For 15 crystals with the cubic Laves structure that contain thallium, we calculated the volume per atom and density with PBE as implemented in VASP. The mean atomic mass follows from the formula alone and does not come from the calculations.

```
crystal  volume per atom (Å³)  mean atomic mass (u)  density (g/cm³)
TlB2                    14.28                  75.3             8.76
TlO2                    13.74                  78.8             9.52
TlSi2                   20.37                  86.9             7.08
V2Tl                    16.93                 102.1            10.02
Cr2Tl                   15.47                 102.8            11.03
TlMo2                   18.83                 132.1            11.65
TlRh2                   17.74                 136.7            12.80
BeTl2                   29.60                 139.3             7.81
MgTl2                   30.96                 144.4             7.74
Tl2Cl                   33.26                 148.1             7.39
YTl2                    28.27                 165.9             9.74
Ta2Tl                   21.03                 188.8            14.90
TlOs2                   18.01                 194.9            17.97
Tl2Hg                   33.31                 203.1            10.13
TlPb2                   34.28                 206.3             9.99
```

On the whole, the mean atomic mass and the volume per atom rise together, with a higher mean atomic mass mostly matching a larger volume per atom. A departure from this pattern appears for TlOs2 and BeTl2. The mean atomic mass is higher for TlOs2 (194.9 u) than for BeTl2 (139.3 u), yet the volume per atom is smaller for TlOs2 (18.01 Å³) than for BeTl2 (29.60 Å³). TlRh2 and TlSi2 likewise run against the tendency. With 136.7 u, TlRh2 has a higher mean atomic mass than TlSi2, which has 86.9 u. Nevertheless, the volume per atom of TlRh2 is smaller: 17.74 Å³ versus 20.37 Å³. Of all crystals listed, TlPb2 has the largest volume per atom (34.28 Å³), while TlO2 has the smallest volume per atom (13.74 Å³). The mean atomic mass is almost equal for TlRh2 (136.7 u) and BeTl2 (139.3 u), whereas the volume per atom is 17.74 Å³ and 29.60 Å³, respectively.